Crystals of space group Cmmm that contain oxygen: maximum zone-centre phonon frequency without LO shift, density, transverse speed of sound and longitudinal speed of sound

Calculated values of maximum zone-centre phonon frequency without LO shift, density, transverse speed of sound and longitudinal speed of sound are reported here for 11 crystals of space group Cmmm that contain oxygen. All calculations used PET-OMAD-S as implemented in UPET.

\begin{tabular}{lrrrr}
\hline
crystal & max. phonon at Γ, no LO shift (cm⁻¹) & density (g/cm³) & transverse speed of sound (km/s) & longitudinal speed of sound (km/s) \\
\hline
V4C3O & 790 & 6.03 & 5.15 & 8.95 \\
WSi3O8 & 874 & 6.26 & 5.05 & 8.84 \\
CrW2O9 & 907 & 5.47 & 4.45 & 7.63 \\
HfSi2SnO8 & 846 & 6.65 & 4.44 & 7.93 \\
WMoO4 & 759 & 8.72 & 3.84 & 7.17 \\
NbWO4 & 703 & 8.33 & 3.71 & 7.07 \\
WSnO4 & 652 & 8.52 & 3.42 & 6.13 \\
TaWO4 & 721 & 10.48 & 3.40 & 6.46 \\
Hf4C3O & 666 & 13.19 & 3.38 & 5.71 \\
SnSeO4 & 640 & 6.07 & 2.91 & 6.30 \\
IrWO4 & 747 & 11.11 & 2.59 & 5.77 \\
\hline
\end{tabular}

V4C3O has the highest longitudinal speed of sound, at 8.95 km/s. Hf4C3O has the lowest, at 5.71 km/s. The data show a tendency for longitudinal speed of sound to increase with transverse speed of sound: entries with a higher transverse speed of sound mostly have a higher longitudinal speed of sound. The tendency does not hold for CrW2O9 compared with HfSi2SnO8. With transverse speed of sound values of 4.45 km/s and 4.44 km/s, their longitudinal speeds of sound are 7.63 km/s and 7.93 km/s, so the longitudinal speed of sound of CrW2O9 is lower.